10 crystals that contain antimony listed. Their density and mean nearest-neighbour distance were calculated with LDA, run in CP2K 2026.2. Not computed: mean atomic mass. It is fixed by the formula. Volumes from LDA tend to be slightly smaller than measured ones. So densities come out slightly too high.

```
crystal     structure  density (g/cm³)  mean nearest-neighbour distance (Å)  mean atomic mass (u)
In4Bi3Sb        P-43m              7.0                               2.8370                   151
In2BiSb         P-4m2              6.6                               2.8248                   140
CdSb             Pbca              7.0                               2.7807                   117
Ge3Sb4           P31c              5.6                               2.6630                   101
NiSb         P6_3/mmc              7.5                               2.4632                    90
CuSbI2F2         P4mm              6.1                               2.4209                    80
Ga7SbAs6        I-4m2              5.5                               2.4541                    76
BSb       zinc blende              6.3                               2.2463                    66
YGeSbS4         I-4m2              4.4                               2.6507                    59
Mg2SbS2      P6_3/mmc              3.4                               2.5499                    47
```

Mean nearest-neighbour distance runs from 2.2463 Å for BSb up to 2.8370 Å for In4Bi3Sb. Crystals with a larger mean nearest-neighbour distance mostly have a higher mean atomic mass too. Not without exceptions.

Not all pairs follow. For YGeSbS4, mean nearest-neighbour distance is 2.6507 Å and mean atomic mass is 59 u. For CuSbI2F2, mean nearest-neighbour distance is 2.4209 Å and mean atomic mass is 80 u. So the larger mean nearest-neighbour distance comes with the lower mean atomic mass here. Mg2SbS2 also goes against the trend when compared with Ga7SbAs6. Its mean nearest-neighbour distance is larger (2.5499 Å vs. 2.4541 Å). Yet its mean atomic mass is lower (47 u vs. 76 u). Similar mean nearest-neighbour distance, different mean atomic mass: Ge3Sb4 (2.6630 Å, 101 u) and YGeSbS4 (2.6507 Å, 59 u).